The following table gathers calculated longitudinal speed of sound and formation energy for 12 crystals that contain tantalum. The calculations were performed in SIESTA at the LDA level.

| crystal | structure | longitudinal speed of sound (km/s) | formation energy (eV/atom) |
|---|---|---|---|
| KTaO3 | cubic perovskite | 7.51 | -3.17 |
| Ba2TaPO6 | P4/mmm | 6.18 | -2.98 |
| CsRb2TaO8 | I-42m | 3.53 | -1.88 |
| Rb3TaO8 | I-42m | 3.82 | -1.87 |
| TaNbC2 | P4/mmm | 7.77 | -0.71 |
| TaNiSi | half-Heusler | 5.71 | -0.40 |
| HfTaSi2 | P4/mmm | 4.88 | -0.35 |
| HfTaGe2 | P4/mmm | 4.57 | -0.31 |
| TaNbTe8 | P422 | 3.08 | -0.29 |
| TaNbSi2 | P4/mmm | 5.60 | -0.18 |
| TaNbGe2 | P4/mmm | 5.02 | -0.04 |
| TaSiC2 | R3m | 6.55 | 0.08 |

Knowing the formation energy of a crystal in this set would tell one little about its longitudinal speed of sound.